## Results for crystals that contain lanthanum: density, maximum zone-centre phonon frequency without LO shift and minimum optical phonon frequency

The table below lists the density, maximum zone-centre phonon frequency without LO shift and minimum optical phonon frequency of 19 crystals that contain lanthanum, calculated with PET-OMat-S in UPET 0.3.1.

| crystal | structure | density (g/cm³) | max. phonon at Γ, no LO shift (cm⁻¹) | min. optical phonon at Γ (cm⁻¹) |
|---|---|---|---|---|
| CaLaTlMoO6 | F-43m | 6.58 | 794.16 | −234.54 |
| La2TiRuO6 | P4/mmm | 6.95 | 754.12 | −207.53 |
| LaScO3 | P-3m1 | 5.50 | 609.02 | 67.46 |
| LaScO3 | P3m1 | 5.43 | 578.30 | 126.10 |
| LaVSO2 | P4/mmm | 5.45 | 469.83 | −190.09 |
| LaOF | R-3m | 5.97 | 451.66 | 97.69 |
| LaYRu6Si4 | Pmmm | 7.92 | 419.29 | 25.90 |
| LaSi2 | P4_132 | 4.87 | 407.92 | 50.45 |
| LaPd2P2 | I4/mmm | 7.73 | 365.28 | 75.65 |
| LaAl3Ni | I4mm | 4.79 | 305.73 | 99.16 |
| LaZn3C2 | P6/mmm | 7.06 | 293.60 | −372.94 |
| La2MgS4 | spinel | 3.61 | 291.83 | 27.80 |
| LaGa2 | P6/mmm | 6.38 | 233.36 | 49.31 |
| LaNi2Ge2 | I4/mmm | 7.61 | 233.16 | 53.13 |
| BaLa3As3S | P-6m2 | 4.78 | 226.75 | 46.83 |
| LaGa3Pd2 | P6/mmm | 8.24 | 223.61 | 43.75 |
| CaLaPd4Ge4 | C2/m | 7.59 | 210.25 | 38.15 |
| La3CoBr3 | Pm-3m | 5.43 | 167.67 | −48.13 |
| LaSmSb2Te2 | P4mm | 7.17 | 133.32 | 17.35 |

Within this set, the minimum optical phonon frequency does not follow the density in any clear way. With a density of 5.43 g/cm³ for LaScO3 (P3m1) and 5.45 g/cm³ for LaVSO2, the two crystals are almost equal in this respect. Their minimum optical phonon frequency, however, is 126.10 cm⁻¹ and −190.09 cm⁻¹. A negative entry among the phonon frequencies marks an imaginary frequency. The corresponding structure cannot be stable in this arrangement. Calculations of this kind do not show whether all of these crystals can be made, and some of them exist only on paper.